**Linear thermal expansion coefficient at 300 K and Young's modulus of crystals that contain cobalt**

The table below lists the linear thermal expansion coefficient at 300 K and Young's modulus of 15 crystals that contain cobalt, all calculated with PET-OMAD-S in UPET 0.3.1.

```
crystal	structure	linear thermal expansion at 300 K (×10⁻⁶/K)	Young's modulus (GPa)
CoAsS	P2_13	8.37	251
NaLi2Co3O6	C2/m	8.04	236
LaCo2Si2	I4/mmm	13.78	202
Al4CoRu3	Im-3m	8.49	276
LiCoSe2	R-3m	24.25	80
ScHfCo4Si4	Cmmm	8.07	250
CoSb	NiAs type	9.29	177
YCo2B2	I4/mmm	7.59	259
CoNi3Si8	Pm-3m	9.95	185
AlCoCu2	P4/mmm	11.85	204
ZrCoAs	half-Heusler	6.67	203
CoSe2	Pa-3	11.49	183
Al4CoOs3	Im-3m	7.49	289
AlGaCo2	Heusler	10.80	229
CaCo2Ge2	I4/mmm	11.41	157
```

The linear thermal expansion coefficient at 300 K and the Young's modulus tend to run against each other. Where the linear thermal expansion coefficient at 300 K is larger, the Young's modulus is mostly lower. The tendency does not always hold. For Al4CoRu3 the linear thermal expansion coefficient at 300 K is 8.49 ×10⁻⁶/K, for ZrCoAs it is 6.67 ×10⁻⁶/K. The Young's modulus of Al4CoRu3 is 276 GPa, which is higher than the 203 GPa of ZrCoAs. AlCoCu2 and CoSb also fail to follow the pattern. The values 11.85 ×10⁻⁶/K and 9.29 ×10⁻⁶/K give AlCoCu2 the larger linear thermal expansion coefficient at 300 K, but AlCoCu2 reaches a Young's modulus of 204 GPa, which is higher than the 177 GPa of CoSb.